Calculated median optical transition energy, lattice parameter a and extinction coefficient at 193 nm of crystals with the rock-salt structure

For 7 crystals with the rock-salt structure, median optical transition energy, lattice parameter a and extinction coefficient at 193 nm were computed at the r2SCAN level using VASP 6.6.1 and are summarized in the table. The mean atomic mass is not a calculated quantity. It follows directly from the chemical formula.

| crystal | median optical transition energy (eV) | mean atomic mass (u) | a (Å) | extinction coefficient at 193 nm |
|---|---|---|---|---|
| PbSe | 2.90 | 143.09 | 6.18 | 1.41 |
| SnTe | 1.43 | 123.16 | 6.38 | 1.66 |
| ZnS | 5.27 | 48.72 | 5.06 | 2.43 |
| CdS | 5.01 | 72.23 | 5.46 | 1.90 |
| MgO | 12.49 | 20.15 | 4.20 | 0.16 |
| MgSe | 6.36 | 51.64 | 5.46 | 2.33 |
| CdO | 5.71 | 64.20 | 4.72 | 0.68 |

Among the listed crystals, median optical transition energy is highest for MgO (12.49 eV) and lowest for SnTe (1.43 eV). A higher median optical transition energy is mostly accompanied by a lower mean atomic mass. PbSe deviates from this trend: its median optical transition energy (2.90 eV) exceeds that of SnTe (1.43 eV), yet its mean atomic mass (143.09 u) is higher than that of SnTe (123.16 u).